Band gap and lattice parameter a of selected crystals of space group R32

Below, 7 crystals of space group R32 with their band gap and lattice parameter a, each value calculated at the rVV10 level in the unnamed plane-wave code.

```
crystal,band gap (eV),a (Å)
B6AsN5,1.5,4.63
B6PN5,1.8,4.58
GaB2N3,0.4,4.75
B6SbN5,0.8,4.75
Ta3CN2,0.0,5.20
ScB2N3,0.0,4.61
InB2N3,0.0,4.46
```

The lattice parameter a of Ta3CN2 is the largest in the set (5.20 Å), and that of InB2N3 is the smallest (4.46 Å). In this set, band gap does not follow lattice parameter a in any clear way. The lattice parameter a of B6AsN5 (4.63 Å) is close to that of ScB2N3 (4.61 Å). Their band gap values, 1.5 eV and 0.0 eV, are not.